For 11 crystals of space group I-42m, the refractive index and minimum direct gap were computed at the r2SCAN level with the unnamed code. The table gives the results.

| crystal | long-wavelength refractive index | minimum direct gap (eV) |
|---|---|---|
| Na3VO4 | 1.60 | 4.51 |
| K3TaO8 | 1.61 | 4.11 |
| K3NbO8 | 1.63 | 3.43 |
| Be2GaCuS4 | 2.45 | 2.80 |
| Be2AlCuS4 | 2.35 | 2.74 |
| Mg2AlAgSe4 | 2.25 | 2.46 |
| BeCd3S4 | 2.33 | 2.15 |
| Be2InCuS4 | 2.47 | 2.06 |
| NaZn2AlTe4 | 2.56 | 1.72 |
| Mg2AlAuTe4 | 2.65 | 1.66 |
| Mg2GaCuSe4 | 2.48 | 1.43 |

The minimum direct gap and the refractive index tend to move in opposite directions. Where the minimum direct gap is larger, the refractive index is mostly lower. Be2GaCuS4 and Mg2AlAgSe4 go against this tendency. Be2GaCuS4 has the larger minimum direct gap (2.80 eV against 2.46 eV), yet its refractive index, 2.45, is higher than that of Mg2AlAgSe4, 2.25.

Calculations of this kind do not show whether all of these crystals can be made. Some exist only on paper.